The following table contains the calculated mean nearest-neighbour distance, surface energy and work function for 12 films with (010) faces that contain molybdenum. All values were obtained with PBE in VASP.

| crystal | crystal structure | film | mean nearest-neighbour distance (Å) | surface energy (J/m²) | work function (eV) |
|---|---|---|---|---|---|
| TaW2Mo2(010) | Fmm2 | 6.8 Å | 2.713 | 3.00 | 4.77 |
| W5Mo(010) | Cmmm | 6.8 Å | 2.698 | 3.26 | 4.84 |
| W3Mo(010) | Immm | 6.8 Å | 2.693 | 3.24 | 4.78 |
| W3Mo2(010) | Fmmm | 9.0 Å | 2.688 | 3.09 | 4.76 |
| TiMo4(010) | Fmmm | 9.0 Å | 2.685 | 2.57 | 4.57 |
| WMo(010) | Cmmm | 9.0 Å | 2.684 | 3.02 | 4.75 |
| WMo3(010) | Cmmm | 8.9 Å | 2.670 | 2.94 | 4.67 |
| Ta2WMo2(010) | Cm | 4.5 Å | 2.596 | 2.79 | 4.53 |
| WMoSi4(010) | Cmmm | 15.8 Å | 2.575 | 2.41 | 4.47 |
| W2MoSi6(010) | Immm | 7.9 Å | 2.550 | 2.38 | 4.49 |
| W3Mo2Si10(010) | Fmmm | 7.9 Å | 2.547 | 2.36 | 4.47 |
| WMoC(010) | P2_12_12 | 5.2 Å | 2.075 | 3.22 | 3.82 |

Of the crystals in the table, W5Mo(010) had the largest work function (4.84 eV) and WMoC(010) the smallest work function (3.82 eV). Crystals with a larger mean nearest-neighbour distance generally had a larger work function, although the trend was not strict. Compared with W5Mo(010), TaW2Mo2(010) had a larger mean nearest-neighbour distance (2.713 Å against 2.698 Å) but a smaller work function (4.77 eV against 4.84 eV), contrary to the trend.